# Computed maximum shift of a host atom, outward shift of the neighbours and defect formation energy of point defects in crystals that contain aluminium

This page collects 10 point defects in crystals that contain aluminium together with their maximum shift of a host atom, outward shift of the neighbours and defect formation energy, which we calculated with PET-OMAD-S using UPET.

| crystal | crystal structure | defect | max. shift of a host atom (Å) | mean outward shift of neighbours (Å) | defect formation energy (eV) |
|---|---|---|---|---|---|
| AlGa5Ru6 | Pmmm | Al-on-Ga antisite (site 1 of 3), cell of 24 atoms | 0.021 | 0.00 | -0.7 |
| HfNbAlC | P-3m1 | C vacancy (next to 6 Nb), cell of 31 atoms | 0.025 | 0.03 | 2.9 |
| Al10WMo | P312 | W-on-Al antisite (site 4 of 5), cell of 36 atoms | 0.039 | 0.00 | 0.9 |
| V2AlC | P6_3/mmc | Al-on-V antisite, cell of 32 atoms | 0.053 | 0.04 | 1.5 |
| BaAl4 | I4/mmm | Ba vacancy, cell of 44 atoms | 0.063 | -0.03 | 1.9 |
| Sc2AlGaN4 | R3m | Sc-on-Ga antisite, cell of 32 atoms | 0.064 | 0.05 | -3.7 |
| Al2PN | R-3m | N vacancy, cell of 27 atoms | 0.088 | -0.06 | 3.3 |
| GaAl3As4 | Cm | Ga vacancy, cell of 31 atoms | 0.270 | -0.27 | 3.5 |
| AlInSe3 | R3c | In vacancy, cell of 29 atoms | 0.285 | -0.17 | 3.5 |
| Al2InSb3 | Cm | In vacancy (site 2 of 2), cell of 23 atoms | 0.462 | -0.31 | 2.3 |

Crystals with a larger maximum shift of a host atom mostly have a smaller outward shift of the neighbours, although the trend is not strict. The Sc-on-Ga antisite in Sc2AlGaN4 and the Al-on-Ga antisite in AlGa5Ru6 break the pattern: the Sc-on-Ga antisite in Sc2AlGaN4 has the larger maximum shift of a host atom of the two (0.064 Å versus 0.021 Å), and still its outward shift of the neighbours (0.05 Å) is larger than that of the Al-on-Ga antisite in AlGa5Ru6 (0.00 Å). Of all the crystals in the table, the In vacancy in Al2InSb3 has the largest maximum shift of a host atom at 0.462 Å, while the Al-on-Ga antisite in AlGa5Ru6 has the smallest at 0.021 Å. All defects here are neutral, and the energies are given for atoms exchanged with the pure elements.